## The energy above the bulk, mean nearest-neighbour distance and minimum direct gap of sheets that contain antimony

For this report I calculated the energy above the bulk, mean nearest-neighbour distance and minimum direct gap of 7 sheets that contain antimony with PBE+D3(BJ), using VASP, and the results are collected in the table.

| crystal | form | energy above the bulk (J/m²) | mean nearest-neighbour distance (Å) | minimum direct gap (eV) |
|---|---|---|---|---|
| SbAsTeSe2 | 3 layers | 0.46 | 2.778 | 0.32 |
| Sb2Te2O | 2 layers | 0.59 | 2.509 | 0.40 |
| SnSb2Te2Se2 | single layer | 0.48 | 2.928 | 0.48 |
| In2Sb2Te3Se3 | single layer | 0.42 | 2.820 | 0.84 |
| ScBi2SbTe4Se2 | single layer | 0.40 | 2.890 | 1.18 |
| ScBiSb2Te6 | 2 layers | 0.48 | 2.956 | 0.50 |
| ScBi2SbTe6 | single layer | 0.44 | 2.968 | 1.25 |

At the top of the range for minimum direct gap is ScBi2SbTe6 with 1.25 eV, and at the bottom is SbAsTeSe2 with 0.32 eV. Crystals with a larger minimum direct gap mostly have a larger mean nearest-neighbour distance as well, though this is a tendency and not a strict rule. I noticed at least one case that does not fit. With 0.84 eV, the minimum direct gap of In2Sb2Te3Se3 is larger than the 0.48 eV of SnSb2Te2Se2, but the mean nearest-neighbour distance of In2Sb2Te3Se3 is smaller, at 2.820 Å against 2.928 Å. Likewise, ScBi2SbTe4Se2 has a larger minimum direct gap than ScBiSb2Te6 (1.18 eV and 0.50 eV), while the mean nearest-neighbour distance I calculated for ScBi2SbTe4Se2, 2.890 Å, is smaller than the 2.956 Å I got for ScBiSb2Te6. The mean minimum direct gap is 0.98 eV among the 3 crystals that contain scandium and 0.51 eV among those that do not.